Table of shear modulus, formation energy and volume per atom for crystals that contain antimony

I ran PET-OMat-S calculations in UPET for 9 crystals that contain antimony. The table gives their shear modulus, formation energy and volume per atom.

```
crystal           structure  shear modulus (GPa)  formation energy (eV/atom)  volume per atom (Å³)
BiSb3Te5Se               Cm                    7                       -0.17                  35.1
SrCuSb         half-Heusler                   10                       -0.53                  26.2
TiAl2GaSb2As2          Pmm2                   15                       -0.17                  27.2
AlGa3In2SbAs5            Cm                   29                       -0.24                  26.7
Al5In2Sb2As5            R3m                   30                       -0.30                  27.0
Ga5Sb3AsP               R3m                   31                       -0.18                  26.9
Cu2Ru2SbAs             P4mm                   32                       -0.03                  16.4
Li4Fe4SbAsP2           I4mm                   33                       -0.46                  14.7
Al2In6SbN7               Cm                   36                       -0.07                  16.4
```

Volume per atom and shear modulus mostly move in opposite directions. Where the volume per atom is larger, the shear modulus is usually lower. Against this, Al5In2Sb2As5 has a larger volume per atom than SrCuSb (27.0 Å³ against 26.2 Å³). Its shear modulus, 30 GPa, is higher than that of SrCuSb, 10 GPa. For the 6 crystals that contain arsenic, I get a mean shear modulus of 28 GPa. The remaining ones give 18 GPa. For shear modulus, Al2In6SbN7 is at the top with 36 GPa. BiSb3Te5Se is at the bottom with 7 GPa.

These results do not tell us which of the crystals can be made. Some have never been made and exist only on paper.